This table holds calculated maximum atomic spin moments for 7 crystals that contain chromium. The calculations used r2SCAN as implemented in VASP. The crystal structures were relaxed beforehand with PBE+U. Mean atomic mass is taken from the formula, not from the calculations.

```
crystal	structure	max. spin moment of an atom (μB)	mean atomic mass (u)
CsTa2CrO7	Pmc2_1	2.95	60
Cr3Te2O10	P-1	2.76	38
Cr4CdO9	P4/n	2.15	33
SrCaCr4O8	Immm	2.89	33
Ti2Zn2Cr2O9	P-3c1	2.83	32
SrCa3Cr4O12	Pm	1.95	30
Na6Ti2CrF18	P321	1.95	23
```

In most cases, the mean atomic mass is higher where the maximum atomic spin moment is larger. SrCaCr4O8 has a larger maximum atomic spin moment than Cr3Te2O10 (2.89 μB against 2.76 μB). Its mean atomic mass is nevertheless lower: 33 u against 38 u.